Crystals of space group P2_13 and their elastic constant C11, elastic constant C44, lattice parameter a and Young's modulus

The elastic constant C11, elastic constant C44, lattice parameter a and Young's modulus of 6 crystals of space group P2_13 follow. They were calculated with SIESTA, using PBEsol.

```
crystal  C11 (GPa)  C44 (GPa)   a (Å)  Young's modulus (GPa)
NaO3F        44.16         17  6.1397                  32.01
SnSO        129.00         17  5.7753                  51.01
HfSO        236.46         65  5.6332                 165.98
CoGe        305.64         96  4.5817                 237.07
RhSi        359.24        103  4.6860                 256.18
RuSi        333.86        141  4.7004                 289.25
```

In most cases a higher elastic constant C11 goes with a smaller lattice parameter a. This is a tendency, not a law. An exception: RhSi has a higher elastic constant C11 than CoGe (359.24 GPa against 305.64 GPa). Its lattice parameter a is larger all the same (4.6860 Å against 4.5817 Å). Of the crystals listed, 3 contain oxygen. Mean lattice parameter a: 5.8494 Å. Mean for the remainder: 4.6560 Å.